# Crystals of 5 elements: transverse speed of sound and mean nearest-neighbour distance

Calculated here with PET-OMAD-S in UPET 0.3.1: transverse speed of sound and mean nearest-neighbour distance of 12 crystals of 5 elements, one row per crystal.

| crystal | transverse speed of sound (km/s) | mean nearest-neighbour distance (Å) |
|---|---|---|
| Al2GaIn2SbAs4 (Cm) | 2.4 | 2.5079 |
| Ga2CuPSeS (C222_1) | 2.7 | 2.3133 |
| La2Al2Au6SiSn (C2/m) | 1.7 | 2.7396 |
| AlIn2BSb2As2 (Amm2) | 2.2 | 2.4071 |
| Li2YSbTeSe3 (Pm) | 2.0 | 2.7802 |
| AlGa2InSbAs3 (Cm) | 2.4 | 2.4946 |
| In3AgSbAsSe2 (Pm) | 1.7 | 2.6408 |
| Cd2Ag4GeSnS8 (Pm) | 1.8 | 2.3910 |
| TaNbW2C2N2 (Pmm2) | 4.0 | 2.1943 |
| Mg3Cd5Hg2Se8S2 (Pm) | 1.6 | 2.5669 |
| Al4Ga4Sb6PN (I-42m) | 2.4 | 2.4421 |
| Al2GaInSb3As (Pm) | 2.2 | 2.5874 |

As a rule, though with exceptions, the mean nearest-neighbour distance is smaller in crystals whose transverse speed of sound is higher. Not every pair follows the tendency. The transverse speed of sound of Al2GaIn2SbAs4 is higher than that of Cd2Ag4GeSnS8 (2.4 km/s versus 1.8 km/s), while its mean nearest-neighbour distance of 2.5079 Å is larger than the 2.3910 Å of Cd2Ag4GeSnS8. One more exception: Li2YSbTeSe3 has a higher transverse speed of sound than Mg3Cd5Hg2Se8S2 (2.0 km/s against 1.6 km/s), and yet its mean nearest-neighbour distance of 2.7802 Å is larger than Mg3Cd5Hg2Se8S2's 2.5669 Å. At the top of the range sits TaNbW2C2N2, with a transverse speed of sound of 4.0 km/s. Mg3Cd5Hg2Se8S2 is at the bottom with 1.6 km/s.